## Calculated volume per atom, maximum zone-centre phonon frequency without LO shift, density and elastic constant C13 for crystals that contain gallium

Using UPET 0.3.1 at the PET-OMat-S level, we have calculated the volume per atom, maximum zone-centre phonon frequency without LO shift, density and elastic constant C13 of 17 crystals that contain gallium, and the table below sets them side by side.

| crystal | structure | volume per atom (Å³) | max. phonon at Γ, no LO shift (cm⁻¹) | density (g/cm³) | C13 (GPa) |
|---|---|---|---|---|---|
| Hf3Ga2W3 | R32 | 17.725 | 222.0 | 14.4 | 132 |
| ScGaAu | P6_3mc | 18.672 | 241.6 | 9.2 | 63 |
| V3Ga2Co3N2 | P-4m2 | 11.368 | 641.4 | 7.3 | 106 |
| Ga3InC3 | P-6m2 | 14.444 | 607.6 | 5.9 | 41 |
| Ga5C3N | P6_3mc | 12.538 | 662.1 | 5.9 | 48 |
| YScGaN3 | P3m1 | 11.991 | 598.8 | 5.7 | 83 |
| Mg4GaNi5 | P4/m | 13.669 | 325.0 | 5.6 | 91 |
| GaIn3Sb2As2 | R3m | 31.459 | 203.4 | 5.3 | 23 |
| ScAl2GaN4 | P4mm | 9.664 | 728.8 | 4.8 | 144 |
| Al2GaSb3 | P3m1 | 30.163 | 315.8 | 4.5 | 24 |
| ScGaB2N4 | P-42m | 9.155 | 859.5 | 4.4 | 157 |
| CaGaCuP2 | I-4m2 | 18.277 | 289.0 | 4.3 | 28 |
| Li3GaIn | R3m | 17.157 | 365.6 | 4.0 | 7 |
| AlGa2In2P5 | R3m | 23.036 | 430.3 | 4.0 | 35 |
| Sc5GaN6 | P-6m2 | 13.276 | 655.8 | 3.9 | 97 |
| AlGaS3 | R3c | 18.113 | 369.4 | 3.5 | 51 |
| Al3GaInP5 | R3m | 21.915 | 454.3 | 3.2 | 38 |

The table suggests that the elastic constant C13 generally runs against the volume per atom: crystals whose volume per atom is larger mostly have an elastic constant C13 that is lower. Hf3Ga2W3 is one case that doesn't fit. Its volume per atom of 17.725 Å³ is larger than the 12.538 Å³ of Ga5C3N. Its elastic constant C13 of 132 GPa is higher than the 48 GPa of Ga5C3N.